Crystals of four elements: formation energy, volume per atom and maximum atomic spin moment

Listed here are 15 crystals of four elements with their formation energy, volume per atom and maximum atomic spin moment. The values come from calculations with PBEsol, run in the unnamed plane-wave code.

```
crystal	structure	formation energy (eV/atom)	volume per atom (Å³)	max. spin moment of an atom (μB)
Rb4MoPbCl12	R-3m	-1.4307	28.3	1.188
LaCeAl2Sn2	P-6m2	-0.5262	25.1	0.814
Ta4FeTe4Se4	F-43m	-0.4728	24.0	2.907
Gd2GaAu2Sb	P-6m2	-0.8059	22.4	6.969
LuCrAsS	P4/nmm	-0.8527	19.0	2.587
La2VFeS6	Fm-3m	-1.2720	18.7	1.982
FeCu2Se2S	P3m1	-0.1297	17.5	2.572
Mn2PtRuSb2	Pmn2_1	0.0279	16.9	3.264
Sr2MnPbO6	P-3m1	-1.9198	14.7	2.370
CoPd2IrGe2	P4/nmm	-0.2749	14.4	0.201
Y2MnCoO6	P-6m2	-2.4506	12.0	3.006
LuScFe4O8	C2/m	-1.9659	11.6	3.503
LuFeBC	P4mm	-0.2334	11.2	1.355
Pr2TiCoO6	Fm-3m	-2.7708	11.0	2.114
AlFe6AsN2	I-42m	-0.2951	10.0	1.379
```

The volume per atom ranges from 10.0 Å³ for AlFe6AsN2 to 28.3 Å³ for Rb4MoPbCl12. In this set, the formation energy does not follow the volume per atom in any recognizable way.